We calculated the gap between filled and empty levels and change in volume per atom of 16 manganese-doped crystals that contain oxygen with r2SCAN, using VASP 6.6.1, and collect the results here.

| crystal | crystal structure | defect | gap between filled and empty levels (eV) | change in volume (%) |
|---|---|---|---|---|
| Na2MoO4 | spinel | Mn-doped, cell of 28 atoms | 0.00 | −2.5 |
| Sc2Si2O7 | C2/m | Mn-doped, cell of 33 atoms | 1.19 | −1.2 |
| SrTiO3 | cubic perovskite | Mn-doped, cell of 40 atoms | 1.79 | −1.1 |
| HfSiO4 | I4_1/amd | Mn-doped, cell of 36 atoms | 0.00 | −1.0 |
| NaFeO2 | P4_12_12 | Mn-doped, cell of 32 atoms | 0.86 | −0.6 |
| Cr2O3 | R-3c | Mn-doped, cell of 40 atoms | 0.00 | 0.2 |
| MgZn2CdO4 | Amm2 | Mn-doped, cell of 32 atoms | 0.30 | 0.5 |
| TiVO3 | R3c | Mn-doped, cell of 40 atoms | 0.44 | 0.5 |
| Ti2GaCuO6 | R3 | Mn-doped, cell of 40 atoms | 0.00 | 0.7 |
| MgZn3O4 | P3m1 | Mn-doped, cell of 32 atoms | 0.46 | 0.7 |
| MgZnO2 | Cm | Mn-doped, cell of 36 atoms | 1.08 | 0.7 |
| Mg2Zn3O5 | Imm2 | Mn-doped, cell of 30 atoms | 1.00 | 0.7 |
| AlCuO2 | R-3m | Mn-doped, cell of 28 atoms | 0.49 | 0.8 |
| Cr2CoO4 | spinel | Mn-doped, cell of 28 atoms | 1.62 | 1.0 |
| MgGeO3 | R-3 | Mn-doped, cell of 40 atoms | 2.28 | 1.1 |
| AlBO3 | R-3c | Mn-doped, cell of 40 atoms | 0.00 | 1.7 |

We see no clear trend linking the gap between filled and empty levels to the change in volume per atom in this set.